## Results for crystals of space group Cmmm that contain nitrogen: minimum optical phonon frequency, mean nearest-neighbour distance and maximum zone-centre phonon frequency without LO shift

This memo covers 14 crystals of space group Cmmm that contain nitrogen. For each, minimum optical phonon frequency, mean nearest-neighbour distance and maximum zone-centre phonon frequency without LO shift were calculated with PET-OMat-S, using UPET.

```
crystal    min. optical phonon at Γ (cm⁻¹)  mean nearest-neighbour distance (Å)  max. phonon at Γ, no LO shift (cm⁻¹)
TiCrN                                   99                                 1.98                                   656
TiWN                                  -118                                 2.02                                   711
TiMoN                                  -80                                 2.02                                   678
Sc2InBN4                              -620                                 2.04                                   680
Nb2Cr3WN6                             -141                                 2.10                                   602
HfTi2CrN4                               99                                 2.13                                   615
Mo8N5                                 -171                                 2.13                                   660
Ti3Nb2WN6                             -212                                 2.14                                   622
HfMo2N                                  90                                 2.15                                   550
HfW2N                                   40                                 2.15                                   566
Zr3Nb2WN6                             -189                                 2.22                                   538
ZrHf2WN4                              -106                                 2.24                                   538
Zr3HfN4                                123                                 2.27                                   491
ScZr2InN4                              125                                 2.29                                   516
```

The trend is negative. Crystals whose mean nearest-neighbour distance is larger usually show a lower maximum zone-centre phonon frequency without LO shift. The trend fails for Sc2InBN4 and TiCrN. Of the two, Sc2InBN4 has the larger mean nearest-neighbour distance, at 2.04 Å against 1.98 Å. Yet its maximum zone-centre phonon frequency without LO shift of 680 cm⁻¹ is higher than the 656 cm⁻¹ of TiCrN. TiWN has the highest maximum zone-centre phonon frequency without LO shift in the table, at 711 cm⁻¹. Zr3HfN4 has the lowest, at 491 cm⁻¹.

Read negative values as imaginary frequencies. Any such value means this form of the structure is not stable.